The lattice parameter a and net spin moment per atom in this table come from PBE+U calculations in VASP and cover 10 crystals of space group P-62c.

| crystal | a (Å) | net moment per atom (μB) |
|---|---|---|
| Eu3Si3Ge2 | 7.221 | 2.6 |
| K3Fe2F9 | 5.957 | 0.7 |
| CsK2Mn2F9 | 6.182 | 0.6 |
| BaBe2FeO4 | 4.995 | 0.5 |
| K3V2F9 | 5.978 | 0.3 |
| Sr3CaV2O9 | 5.710 | 0.0 |
| CsK2Cr2F9 | 6.162 | 0.0 |
| Sr3V2PbO9 | 5.747 | 0.0 |
| Gd3Si3Ge2 | 6.746 | 0.0 |
| Gd3Ge4Sn | 7.105 | 0.0 |

- I looked for a link between net spin moment per atom and lattice parameter a here and did not find a clear one.
- Lattice parameter a ranges from 4.995 Å for BaBe2FeO4 up to 7.221 Å for Eu3Si3Ge2.
- Mean lattice parameter a: 7.024 Å for the 3 crystals that contain germanium, 5.819 Å for all others.